Calculated minimum direct gaps of crystals of space group R3m

The table lists the minimum direct gaps of 12 crystals of space group R3m, calculated with LDA in CP2K. Before these calculations, the structures were relaxed with PBE+D3(BJ). The mean atomic mass needs no calculation beyond the formula itself.

```
crystal      mean atomic mass (u)  minimum direct gap (eV)
MoS2                        53.36                      1.8
Mo2SeS3                     61.18                      1.3
GaInS2                      62.17                      0.7
MoSeS                       68.99                      1.7
MoSe2                       84.63                      1.6
Sc2Te2Se                    84.82                      1.0
Ga2TeSe                     86.50                      0.2
AlSbTeSe2                   86.86                      0.4
ScSb3Te2Se4                 98.13                      0.2
InSbTeSe2                  104.42                      0.9
BiSb3Te3S3                 105.32                      0.3
ScSb3Te6                   117.58                      0.3
```

The mean atomic mass hardly differs between Sc2Te2Se and Ga2TeSe (84.82 u, 86.50 u), while the minimum direct gap does: 1.0 eV against 0.2 eV. On the whole, the minimum direct gap is smaller where the mean atomic mass is higher. InSbTeSe2 and Ga2TeSe go against this: InSbTeSe2 has the higher mean atomic mass (104.42 u against 86.50 u), yet its minimum direct gap is larger (0.9 eV against 0.2 eV). Averaged over the 4 crystals that contain molybdenum, the minimum direct gap is 1.6 eV, against 0.5 eV for the rest.